Collected here are the density and Fermi velocity of 7 crystals that contain indium, as obtained from PBEsol calculations in VASP. No calculation is needed for the mean atomic mass, which is given by the formula.

| crystal | density (g/cm³) | mean Fermi velocity (×10⁵ m/s) | mean atomic mass (u) |
|---|---|---|---|
| InAg3 (I4/mmm) | 10.269 | 12.69 | 109.6 |
| ZrIn (P4/nmm) | 7.637 | 3.17 | 103.0 |
| InCuAg2 (I-4m2) | 9.963 | 12.19 | 98.5 |
| InHgO2 (R-3m) | 9.105 | 3.49 | 86.9 |
| InCo2Ge (Heusler) | 9.528 | 4.47 | 76.3 |
| InAuN2 (R-3m) | 11.341 | 5.10 | 85.0 |
| InTl (R-3m) | 9.805 | 11.99 | 159.6 |

Among these crystals, the highest density belongs to InAuN2 (11.341 g/cm³) and the lowest density to ZrIn (7.637 g/cm³). Where the Fermi velocity is higher, the density is mostly higher too. InCuAg2 and InAuN2 run against this tendency: the Fermi velocity of InCuAg2 is higher (12.19 ×10⁵ m/s against 5.10 ×10⁵ m/s), yet its density is lower (9.963 g/cm³ against 11.341 g/cm³).